For each of 10 crystals of two elements, the table records the density, band gap and formation energy as calculated with PBE+D3(BJ) in VASP.

```
crystal	density (g/cm³)	band gap (eV)	formation energy (eV/atom)
InAs (P4/nmm)	6.74	0.000	0.0221
FeTe (P4/nmm)	7.47	0.000	-0.0614
Se3Cl2 (P2_1/c)	3.96	1.559	-0.2324
NbTe2 (CdI2 type)	7.70	0.000	-0.4206
CdSe (wurtzite)	5.54	0.621	-0.5454
ZnS (rock salt)	5.07	0.000	-0.6177
NiO2 (P-3m1)	4.99	0.789	-0.6947
RuS2 (Pa-3)	6.27	0.582	-0.7620
ZrTe2 (Cmce)	6.51	0.000	-0.8587
H2O (C222_1)	1.17	5.285	-1.0482
```

Crystals with a larger band gap tend to have a lower density, although the relation is not strict. The tendency does not hold for RuS2 and ZnS. With a band gap of 0.582 eV, RuS2 exceeds ZnS (0.000 eV), while its density of 6.27 g/cm³ is higher than the 5.07 g/cm³ of ZnS.